Computed density and band gap for a set of crystals that contain oxygen

Using the unnamed code, we computed the density and band gap of 9 crystals that contain oxygen at the PBE+D3(BJ) level. The results are listed in the table.

```
crystal,structure,density (g/cm³),band gap (eV)
IrO2,rutile,11.6,0.0
HfO2,Pca2_1,10.4,4.4
HfO2,P2_1/c,10.0,4.0
HfO2,P2_1/m,10.0,4.9
PbO,Pmmn,9.1,1.2
Ag2O,Pn-3m,7.2,0.0
ZrO2,P4_2/nmc,6.0,4.0
CrO2,P-6m2,4.5,0.2
AsPH8C4S2O,P-1,2.1,3.0
```

Separating the 3 crystals that contain hafnium from the rest gives mean values of the band gap of 4.4 eV and 1.4 eV, respectively. Within this set, the band gap and the density show no clear relation to each other.